Results for films with (110) faces: electron affinity, ionisation energy and minimum direct gap

Calculations with PBEsol, run in GPAW 26.7.0, provide the electron affinity, ionisation energy and minimum direct gap of the 14 films with (110) faces below. A separate method, r2SCAN, supplies the relaxed crystal structures used here.

```
crystal,crystal structure,film,electron affinity (eV),ionisation energy (eV),minimum direct gap (eV)
SnSiO4(110),C222_1,10.2 Å,5.67,8.20,2.75
BeSiAs2(110),I-42d,7.5 Å,4.62,5.17,1.05
BiAsSe(110),Pnma,3.5 Å,4.36,4.77,0.44
GaAs(110),zinc blende,18.4 Å,3.98,4.85,0.87
LiInO2(110),I4_1/amd,4.6 Å,3.93,4.96,1.28
TiRuTe(110),half-Heusler,8.6 Å,3.83,4.13,0.29
SrMgSe2(110),P4/mmm,8.9 Å,3.76,4.62,0.85
InSb(110),zinc blende,9.4 Å,3.71,4.49,0.84
CaC2(110),I4/mmm,13.5 Å,3.60,4.98,1.61
MgTe(110),rock salt,4.2 Å,3.59,5.09,1.50
ZnTe(110),zinc blende,13.1 Å,3.54,5.19,1.65
Na2Se(110),antifluorite,14.5 Å,2.65,4.62,2.06
LiSi2N3(110),Cmc2_1,4.6 Å,1.73,5.04,3.52
Li3ICl2(110),I4/mmm,8.2 Å,1.38,6.38,5.05
```

At 8.20 eV, the ionisation energy of SnSiO4(110) is the highest in the table. The lowest ionisation energy belongs to TiRuTe(110), with 4.13 eV. Crystals with a higher ionisation energy tend to have a larger minimum direct gap as well, though not in every case. Against the trend, the minimum direct gap of BeSiAs2(110) is smaller than that of Na2Se(110), 1.05 eV against 2.06 eV, although its ionisation energy is higher, 5.17 eV against 4.62 eV. Among the crystals that contain silicon, 3 in number, the ionisation energy averages 6.14 eV. Among the rest it averages 4.92 eV. The ionisation energy hardly differs between MgTe(110) and LiSi2N3(110), at 5.09 eV and 5.04 eV, while the minimum direct gap differs clearly, at 1.50 eV and 3.52 eV.